### Crystals of space group C2/m that contain nitrogen and their computed volume per atom, shear modulus, transverse speed of sound and longitudinal speed of sound

Using UPET with PET-OMAD-S, the volume per atom, shear modulus, transverse speed of sound and longitudinal speed of sound were calculated for 13 crystals of space group C2/m that contain nitrogen, and the table below presents them side by side.

```
crystal     volume per atom (Å³)  shear modulus (GPa)  transverse speed of sound (km/s)  longitudinal speed of sound (km/s)
Y6GaInN8                    13.4                   75                             3.429                               6.426
Sc2AlIn3N6                  11.4                  106                             4.004                               7.077
YSc6InN8                    11.7                  138                             5.155                               8.518
Zr5CN4                      12.0                  139                             4.370                               7.587
ZrNbN2                      11.0                  141                             4.203                               7.514
Zr3CN2                      12.1                  144                             4.484                               7.691
HfTiN2                      10.4                  150                             3.851                               6.770
Hf3Ti4N7                    10.3                  151                             3.982                               6.959
Sc4AlN5                     10.6                  156                             6.005                               9.810
Hf3CN2                      11.7                  167                             3.492                               5.893
Mg3ZnW4N8                    9.7                  171                             4.018                               6.765
Ti3CN2                       9.5                  184                             5.845                               9.811
TiMo5N6                      9.7                  203                             4.825                               8.309
```

The transverse speed of sound ranges from 3.429 km/s for Y6GaInN8 up to 6.005 km/s for Sc4AlN5, so these two crystals mark the lowest and the highest transverse speed of sound in the table. A general trend links the two properties, in that a higher longitudinal speed of sound usually comes with a higher transverse speed of sound. A counterexample is provided by Hf3Ti4N7, whose longitudinal speed of sound of 6.959 km/s is higher than the 6.765 km/s of Mg3ZnW4N8, while its transverse speed of sound (3.982 km/s) is nevertheless lower than the 4.018 km/s of Mg3ZnW4N8. Among the crystals in the table, 3 contain hafnium. Their mean transverse speed of sound is 3.775 km/s, whereas the mean for the others is 4.634 km/s.